For 10 crystals of two elements, the effective electron mass and band gap were calculated with rSCAN using Quantum ESPRESSO and are given below. The crystal structures had previously been relaxed with PBEsol.

| crystal | electron mass (mₑ) | band gap (eV) |
|---|---|---|
| Y2O3 (P-3m1) | 0.79 | 4.734 |
| SiC (zinc blende) | 0.29 | 1.737 |
| CdS (wurtzite) | 0.14 | 1.495 |
| KI (CsCl type) | 0.30 | 4.045 |
| CaBr2 (rutile) | 0.73 | 4.977 |
| AgCl (rock salt) | 0.28 | 1.392 |
| AlN (wurtzite) | 0.30 | 4.667 |
| BN (wurtzite) | 0.41 | 5.784 |
| La2O3 (P-3m1) | 0.94 | 4.264 |
| LiF (rock salt) | 0.88 | 10.214 |

Values of effective electron mass extend from 0.14 mₑ, calculated for CdS, up to 0.94 mₑ, calculated for La2O3. A general tendency is observed for the effective electron mass and the band gap to rise together. One departure is seen for La2O3, whose effective electron mass of 0.94 mₑ is larger than the 0.41 mₑ of BN, while its band gap of 4.264 eV is smaller than the 5.784 eV of BN.